# Worked example: mean nearest-neighbour distance and density of crystals of space group P4/mmm

We look at 7 crystals of space group P4/mmm. The table gives their mean nearest-neighbour distance and density. The values were calculated in MACE with MACE-MPA-0. The mean atomic mass does not come from the calculations. It is found from the formula alone.

| crystal | mean nearest-neighbour distance (Å) | density (g/cm³) | mean atomic mass (u) |
|---|---|---|---|
| Sb | 3.106 | 6.7 | 121.8 |
| TiAlIr2 | 2.674 | 13.2 | 114.8 |
| TiTaCN | 2.176 | 10.2 | 63.7 |
| Lu2MgTiO6 | 2.026 | 7.7 | 51.8 |
| TiNbAl6 | 2.799 | 4.0 | 37.8 |
| ZrTi3N4 | 2.099 | 5.8 | 36.4 |
| SrNbAl2O6 | 1.989 | 5.4 | 33.0 |

- The mean nearest-neighbour distance ranges from 1.989 Å for SrNbAl2O6 to 3.106 Å for Sb.
- As a rule, the mean atomic mass is higher in the crystals whose mean nearest-neighbour distance is larger. The rule is not strict.
- Compare TiNbAl6 and TiTaCN. The mean nearest-neighbour distance is larger for TiNbAl6, 2.799 Å against 2.176 Å. Still, the mean atomic mass of TiNbAl6 is lower, 37.8 u against 63.7 u.